Crystals of three elements: calculated maximum atomic spin moment and formation energy

Here we give the maximum atomic spin moment and formation energy for 11 crystals of three elements. These are calculated values, obtained with PBE in VASP.

| crystal | max. spin moment of an atom (μB) | formation energy (eV/atom) |
|---|---|---|
| NaEuCd2 (P4/mmm) | 6.6 | -0.202 |
| NaDyS2 (R-3m) | 4.7 | -1.791 |
| Mn5Fe5Si6 (Amm2) | 2.8 | -0.368 |
| Ti5V2Ag21 (P-3m1) | 2.6 | 0.254 |
| HfCoO3 (R3c) | 2.5 | -2.347 |
| PrCdAu (P6_3/mmc) | 2.1 | -0.634 |
| Zr3Mn4Si6 (I4/mmm) | 2.0 | -0.593 |
| TaFeSe4 (Cmmm) | 1.4 | -0.351 |
| MgMnGe4 (I4/mcm) | 0.5 | -0.034 |
| FeNiP6 (C2/m) | 0.0 | -0.437 |
| CaCo3Si6 (Cmcm) | 0.0 | -0.433 |

The highest formation energy in the table, 0.254 eV/atom, is found for Ti5V2Ag21. At the other end, HfCoO3 has the lowest formation energy, -2.347 eV/atom. No clear relation between formation energy and maximum atomic spin moment shows up in this table.